A table of maximum shift of a host atom, outward shift of the neighbours and defect formation energy for lithium vacancies

The maximum shift of a host atom, outward shift of the neighbours and defect formation energy in this table came from PET-OMAD-S calculations run in UPET 0.3.1, one for each of the 14 lithium vacancies.

```
crystal     crystal structure                                                                  defect  max. shift of a host atom (Å)  mean outward shift of neighbours (Å)  defect formation energy (eV)
Li2In2Ag                  R3m                              Li vacancy (8-fold site), cell of 34 atoms                           0.53                                 −0.26                           0.6
Li15Si4                 I-43d                             Li vacancy (13-fold site), cell of 37 atoms                           0.41                                 −0.05                           1.2
Li                        bcc                                            Li vacancy, cell of 53 atoms                           0.23                                 −0.23                           0.4
Li4Cd2SnPb               R-3m                             Li vacancy (14-fold site), cell of 31 atoms                           0.22                                 −0.05                           0.9
LiZn                CsCl type                                            Li vacancy, cell of 31 atoms                           0.18                                 −0.18                           0.8
Li2InAg                 F-43m                    Li vacancy (next to 4 In and 4 Li), cell of 31 atoms                           0.14                                 −0.11                           0.9
Li2ZnSi3                 P3m1                             Li vacancy (10-fold site), cell of 23 atoms                           0.11                                 −0.04                           0.9
NaLiSc2Te4             P4/mmm                                            Li vacancy, cell of 31 atoms                           0.10                                 −0.02                           2.2
LiAu2               CdI2 type  Li vacancy, +1.2% biaxial strain in the (0001) plane, cell of 26 atoms                           0.10                                 −0.04                           1.2
LiMg2Pt               Heusler                                            Li vacancy, cell of 31 atoms                           0.10                                 −0.10                           0.5
LiPb                CsCl type                                            Li vacancy, cell of 31 atoms                           0.09                                 −0.09                           0.2
LiAg2                    P2/m                                            Li vacancy, cell of 23 atoms                           0.06                                 −0.02                           1.2
LiPdPt6                P4/mmm                                            Li vacancy, cell of 31 atoms                           0.03                                 −0.02                           2.4
LiPd7                   Fm-3m                                            Li vacancy, cell of 31 atoms                           0.02                                 −0.02                           1.2
```

As a tendency rather than a strict rule, the crystals with the higher defect formation energies also had the larger outward shifts of the neighbours. An exception we marked was the Li vacancy in Li2In2Ag. Its defect formation energy of 0.6 eV was higher than the 0.2 eV of the Li vacancy in LiPb, but its outward shift of the neighbours of −0.26 Å came out smaller than the −0.09 Å of the Li vacancy in LiPb.

The Li vacancy in Li15Si4 and the Li vacancy in Li2ZnSi3 broke the pattern too: the Li vacancy in Li15Si4 had the higher defect formation energy, 1.2 eV against 0.9 eV, yet its outward shift of the neighbours was smaller, −0.05 Å against −0.04 Å. Of all the crystals, the Li vacancy in LiPdPt6 had the highest defect formation energy, 2.4 eV, and the Li vacancy in LiPb had the lowest defect formation energy, 0.2 eV. The defect energies were for neutral defects, with atoms exchanged with the pure elements.